Table of minimum direct gaps for crystals that contain antimony

This exercise uses 13 crystals that contain antimony. Their minimum direct gaps come from calculations with evGW0@r2SCAN in VASP. The crystal structures were relaxed beforehand with r2SCAN. The mean atomic mass is not a calculated result. It follows from the formula.

```
crystal,mean atomic mass (u),minimum direct gap (eV)
IrSbSe (P2_13),131.0,1.776
IrSbS (P2_13),115.3,2.026
AlGa2Sb3 (I-4m2),88.6,1.296
BiSbSeO2 (Cmmm),88.3,1.536
Cs2Mg2SbP (P4mm),77.9,2.101
Ga3SbAsP (Cm),72.8,1.441
Rb2Mg2SbP (P4mm),62.0,2.224
Sr2Sb2S3O2 (C2/m),60.8,2.106
B2SbAs (Cm),54.6,1.305
Al3SbAsP (Cm),51.4,1.711
K2Mg2SbP (P4mm),46.6,2.344
B3SbAsP (Cm),43.3,1.706
Na2Mg2SbP (P4mm),41.2,1.945
```

Of all the crystals, K2Mg2SbP has the largest minimum direct gap. It is 2.344 eV. At the other end stands AlGa2Sb3, with 1.296 eV. There is no clear connection between the mean atomic mass and the minimum direct gap in these data. On average, the minimum direct gap is 2.154 eV for the crystals that contain magnesium, of which there are 4. It is 1.656 eV for the rest.